**Comparing crystals of three elements by band gaps**

Here the calculated band gaps are shown for 9 crystals of three elements. The values come from PBE calculations carried out in SIESTA. Unlike the other columns, the mean atomic mass needs no calculation, since it is fixed by the formula alone.

```
crystal,mean atomic mass (u),band gap (eV)
SiPb2C (Pmm2),113.6,0.0
CuAuGe2 (P-3m1),101.4,0.0
Si3Ge8Pb3 (Cm),91.9,0.0
TaBiO4 (Pbcn),75.7,2.9
HfNbC2 (P-6m2),73.9,0.0
W3MoO12 (Pmmm),52.5,0.2
BaGeO3 (P6_3mc),51.6,3.0
Li2PtF6 (P4_2/mnm),35.9,2.3
Si4GeC5 (Cm),24.5,1.4
```

The mean atomic mass mostly runs against the band gap, so that a larger band gap tends to come with a lower mean atomic mass. This does not hold for TaBiO4 and W3MoO12. Although TaBiO4 has the larger band gap of the two (2.9 eV against 0.2 eV), its mean atomic mass is higher, at 75.7 u against 52.5 u.

Likewise, BaGeO3 has a larger band gap than Si4GeC5 (3.0 eV and 1.4 eV), while its mean atomic mass is higher than that of Si4GeC5 (51.6 u and 24.5 u). If only the 3 crystals that contain oxygen are considered, the mean band gap is 2.0 eV. The remaining crystals give a mean of 0.6 eV.